This table gives calculated defect formation energy and maximum shift of a host atom for 11 point defects in crystals that contain sulfur. The calculations used PET-MAD-S 1.6+D3(BJ) and were run in UPET 0.3.1.

| crystal | crystal structure | defect | defect formation energy (eV) | max. shift of a host atom (Å) |
|---|---|---|---|---|
| Mo3Se2S4 | – | S-on-Se antisite, sheet, cell of 36 atoms | −0.442 | 0.1 |
| Cu2ZnSnS4 | I-4 | Sn interstitial, cell of 33 atoms | 2.710 | 1.9 |
| Mo4Te2Se3S3 | Pm | Se vacancy (site 1 of 3), cell of 23 atoms | 2.629 | 0.1 |
| SnSeS | P3m1 | Se-on-S antisite (site 3 of 4), cell of 36 atoms | 0.208 | 0.0 |
| ZrSeS | C2/m | Zr interstitial, cell of 37 atoms | −2.599 | 0.2 |
| ZrHfSnS6 | P3m1 | Hf interstitial, cell of 37 atoms | −3.112 | 2.8 |
| Mo4TeSe4S3 | Cm | Te-on-Se antisite (site 4 of 4), cell of 24 atoms | 0.735 | 0.1 |
| PtSnS4 | P2/m | S-on-Pt antisite, −2.25% biaxial strain in the (001) plane, cell of 24 atoms | 2.598 | 0.6 |
| Sb2Te2S | P1 | Te-on-S antisite (site 1 of 3), cell of 30 atoms | 0.081 | 0.2 |
| Sn2SeS3 | P3m1 | S-on-Se antisite (site 1 of 2), cell of 36 atoms | −0.329 | 0.0 |
| Zr2TiSe4S2 | P3m1 | Se vacancy (site 2 of 4), cell of 35 atoms | 3.297 | 0.1 |

Of the crystals listed, the Se vacancy in Zr2TiSe4S2 has the highest defect formation energy, at 3.297 eV, and the Hf interstitial in ZrHfSnS6 has the lowest, at −3.112 eV. Knowing the maximum shift of a host atom of a crystal in this table gives little indication of its defect formation energy.